# Computed mean nearest-neighbour distance and surface energy of selected films that contain gallium

Below are the mean nearest-neighbour distance and surface energy of 7 films that contain gallium. None of these values is measured: each was calculated with PBEsol, using VASP 6.6.1.

```
crystal,crystal structure,film,mean nearest-neighbour distance (Å),surface energy (J/m²)
Al2Ga2InAs5(11-20),R3m,8.1 Å,2.46,0.656
Ga4InP5(010),Cm,7.8 Å,2.35,0.800
ScGaN2(10-10),R-3m,5.4 Å,1.93,1.622
AlGaInP3(010),Cm,3.9 Å,2.33,0.677
GaP(0001),R-3m,6.4 Å,2.25,0.981
Ga2CO(11-20),P3m1,5.0 Å,1.92,1.353
GaN(110),rock salt,10.5 Å,2.04,1.962
```

The highest surface energy here is that of GaN(110), 1.962 J/m², and the lowest is found for Al2Ga2InAs5(11-20), 0.656 J/m². The mean nearest-neighbour distance and the surface energy broadly move in opposite directions. A crystal with a larger mean nearest-neighbour distance will usually have a lower surface energy, though not always. GaN(110) and Ga2CO(11-20) go against this tendency. The mean nearest-neighbour distance is larger for GaN(110) (2.04 Å) than for Ga2CO(11-20) (1.92 Å), whereas the surface energy of GaN(110), 1.962 J/m², is higher than that of Ga2CO(11-20), 1.353 J/m². The mean surface energy is 0.711 J/m² among the 3 crystals that contain indium and 1.480 J/m² among the remainder.